The table lists Fermi velocity and lattice parameter a for 7 crystals with the rock-salt structure, calculated with PBE+D3(BJ) in CP2K 2026.2.

| crystal | mean Fermi velocity (×10⁵ m/s) | a (Å) |
|---|---|---|
| GaSb | 11.65 | 5.740 |
| SnSb | 13.54 | 6.135 |
| LuSe | 8.87 | 5.572 |
| CaSi | 3.11 | 5.987 |
| SnC | 6.53 | 4.827 |
| LuS | 9.71 | 5.313 |
| LuTe | 8.32 | 5.977 |

Across these crystals, the lattice parameter a gives no clear indication of the Fermi velocity. The lattice parameter a increases at every step down the group: LuS 5.313 Å, LuSe 5.572 Å, LuTe 5.977 Å. The lattice parameter a ranges from 4.827 Å for SnC to 6.135 Å for SnSb.